**Density of states near the Fermi level, degree of spin polarisation near the Fermi level and maximum atomic spin moment of crystals of three elements**

For 7 crystals of three elements I computed the density of states near the Fermi level, degree of spin polarisation near the Fermi level and maximum atomic spin moment using RPBE as implemented in GPAW 26.7.0. The values are collected below. The geometries come from an earlier relaxation with PBE. I did not calculate the mean atomic mass. It comes from the chemical formula alone.

```
crystal    structure  DOS within 0.2 eV of the Fermi level (states/eV per atom)  degree of spin polarisation (%)  max. spin moment of an atom (μB)  mean atomic mass (u)
CrMoS6         Fm-3m                                                        0.9                            22.31                               1.4                  42.5
LaRu3Pb2      P6/mmm                                                        1.2                            23.97                               0.4                 142.8
MnFePt2        I-4m2                                                        0.7                            24.58                               3.5                 125.2
Mn3AlC         Pm-3m                                                        0.7                            41.93                               1.4                  40.8
MnFeNi2         Pmmm                                                        0.8                            47.84                               3.3                  57.0
Fe2Co3Pt3      P-4m2                                                        0.8                            56.34                               3.0                 109.2
BiFeO3           R3c                                                        0.6                            58.92                               3.3                  62.6
```

On the whole, the maximum atomic spin moment is smaller where the density of states near the Fermi level is higher. Compare MnFeNi2 with Mn3AlC: the first has the higher density of states near the Fermi level (0.8 states/eV per atom against 0.7 states/eV per atom) and still the larger maximum atomic spin moment (3.3 μB against 1.4 μB). Averaged over the 4 crystals that contain iron, the density of states near the Fermi level is 0.7 states/eV per atom. For the rest it is 0.9 states/eV per atom. Of all entries, LaRu3Pb2 comes out with the highest density of states near the Fermi level (1.2 states/eV per atom), while BiFeO3 has the lowest (0.6 states/eV per atom).